Table of maximum atomic spin moments for crystals of space group P3m1

The table below lists maximum atomic spin moments for 9 crystals of space group P3m1, calculated with HSE06 in the unnamed plane-wave code. All structures had been relaxed with PBE before these calculations. The mean atomic mass column is derived from the formula and was not calculated.

<table>
<tr><th>crystal</th><th>mean atomic mass (u)</th><th>max. spin moment of an atom (μB)</th></tr>
<tr><td>ZrCrSiN3</td><td>35.6</td><td>2.315</td></tr>
<tr><td>ZrNbCrN3</td><td>46.4</td><td>2.379</td></tr>
<tr><td>ZrCrMoN3</td><td>46.9</td><td>2.438</td></tr>
<tr><td>TiSi2GeSn2C2</td><td>54.8</td><td>1.366</td></tr>
<tr><td>Mn3TeS2</td><td>59.4</td><td>4.415</td></tr>
<tr><td>ZrHfCrN3</td><td>60.6</td><td>2.277</td></tr>
<tr><td>Zr2Hf2NbVN6</td><td>63.9</td><td>1.869</td></tr>
<tr><td>TiWCN</td><td>64.4</td><td>0.563</td></tr>
<tr><td>LaErO3</td><td>70.8</td><td>2.966</td></tr>
</table>

Maximum atomic spin moment is largest for Mn3TeS2 (4.415 μB) and smallest for TiWCN (0.563 μB). Knowing mean atomic mass gives no clear indication of maximum atomic spin moment for these crystals. The 6 crystals that contain nitrogen have a mean maximum atomic spin moment of 1.974 μB. The others average 2.916 μB.